Calculated change in volume per atom and distance to the site's neighbours of point defects in crystals that contain silicon

We calculated the change in volume per atom and distance to the site's neighbours of 10 point defects in crystals that contain silicon with LDA, using SIESTA, and the results are given below.

| crystal | crystal structure | defect | change in volume (%) | mean distance to neighbours (Å) |
|---|---|---|---|---|
| SiGe2Sn | R3m | 25% Bi | 2.3 | 2.724 |
| Si4Ge3Sn | Pm | 8.33% Bi | 2.3 | 2.687 |
| Si4Sn | C2/m | 16.7% Bi | 0.4 | 2.680 |
| Si5Ge4Sn | R3m | 8.33% Sb | 1.6 | 2.598 |
| Si5Ge4Sn3 | P3m1 | 16.7% Ga | -2.0 | 2.482 |
| Si2GeSn | Pmm2 | Ga-doped, −2.4% biaxial strain in the (001) plane, cell of 32 atoms | 0.3 | 2.474 |
| NiSi2 | fluorite | Mn-doped, cell of 24 atoms | -1.0 | 2.275 |
| SiC | P6_3mc | 6.25% Ni | 0.3 | 1.929 |
| Si3N4 | P6_3/m | 6.25% C | 1.4 | 1.806 |
| ZnSiN2 | R3m | 14.3% B | -3.2 | 1.441 |

A larger change in volume per atom tended to go with a larger distance to the site's neighbours. Si3N4 with 6.25% C and Si5Ge4Sn3 with 16.7% Ga went against this. Si3N4 with 6.25% C had the larger change in volume per atom, 1.4 % against -2.0 %, but its distance to the site's neighbours, 1.806 Å, was smaller than the 2.482 Å of Si5Ge4Sn3 with 16.7% Ga.